# Density, formation energy and maximum zone-centre phonon frequency without LO shift calculated for crystals that contain tin

Using UPET with PET-OMAD-S, we calculated the density, formation energy and maximum zone-centre phonon frequency without LO shift of 15 crystals that contain tin. The table summarizes the values. Calculations of this kind do not show whether all of these crystals can be made, and some of them exist only on paper.

| crystal | density (g/cm³) | formation energy (eV/atom) | max. phonon at Γ, no LO shift (cm⁻¹) |
|---|---|---|---|
| GeSn2C2 (Imm2) | 5.62 | 0.712 | 790 |
| Li3Ag3Sn2 (Pmm2) | 6.98 | −0.284 | 397 |
| In2Ag2Sn (Cm) | 8.69 | 0.034 | 140 |
| AuSn3 (Cu3Au type) | 9.70 | 0.022 | 111 |
| Ge4SnSe4S (C2/m) | 5.74 | −0.274 | 181 |
| MgSn2SeS2 (I4/mmm) | 4.92 | −0.724 | 257 |
| ZnSn2Se3 (P-3m1) | 6.39 | −0.419 | 167 |
| Si3Sn2C3 (P3m1) | 4.39 | 1.135 | 1025 |
| Pt2Sn2SeS7 (Cm) | 5.81 | −0.442 | 328 |
| Sn3SeS2 (P-3m1) | 5.65 | −0.455 | 209 |
| Cu5AuSn4Bi2 (Cm) | 9.82 | −0.031 | 235 |
| Ge2SnN4 (Imma) | 6.88 | −0.003 | 770 |
| CuAg5Sn2 (Pmm2) | 10.02 | −0.011 | 167 |
| La2AlPtSn2 (Imm2) | 7.88 | −0.810 | 345 |
| ZnSnSe2 (P4/mmm) | 6.35 | −0.356 | 149 |

Of the crystals in the table, Si3Sn2C3 has the highest formation energy, at 1.135 eV/atom, and La2AlPtSn2 has the lowest, at −0.810 eV/atom. The density does not follow the formation energy in any clear way across this set. Splitting the table by whether the crystals contain selenium gives 6 crystals with a mean formation energy of −0.445 eV/atom, and a mean of 0.085 eV/atom for the rest.